All values in the table were calculated with PET-OMAD-S in UPET 0.3.1 and give the density, bulk modulus, volume per atom and longitudinal speed of sound of 15 crystals of space group R-3m.

```
crystal,density (g/cm³),bulk modulus (GPa),volume per atom (Å³),longitudinal speed of sound (km/s)
TaW6Mo,18.06,275.70,15.860,4.828
ZrTi6N7,5.87,268.40,9.629,9.040
Hf5CN4,13.81,258.11,11.546,5.869
Ti2TaB6,7.35,242.02,8.576,8.709
TiNb2B6,6.21,236.77,8.865,9.083
HfTi2B6,7.03,223.91,8.896,8.657
LuY2B6,6.71,166.40,11.480,7.323
IrPb,17.13,141.07,19.356,3.175
NaRhO2,6.10,124.19,10.745,5.925
Ge2SeS,5.26,65.82,20.233,4.626
In4Se3,6.53,49.55,25.278,3.330
Ba2CuClO2,4.58,43.76,24.489,3.670
Ca2AsBr,3.57,31.31,27.349,4.036
KN3,1.66,16.56,20.267,3.602
Rb4HgP2,3.70,15.62,38.790,2.580
```

The longitudinal speed of sound ranges from 2.580 km/s for Rb4HgP2 to 9.083 km/s for TiNb2B6. The crystals with a larger volume per atom mostly have a lower longitudinal speed of sound.

Against this tendency, Ca2AsBr has a larger volume per atom than IrPb (27.349 Å³ and 19.356 Å³) and still a higher longitudinal speed of sound (4.036 km/s and 3.175 km/s). The 4 crystals that contain titanium have a mean longitudinal speed of sound of 8.872 km/s, the others one of 4.451 km/s.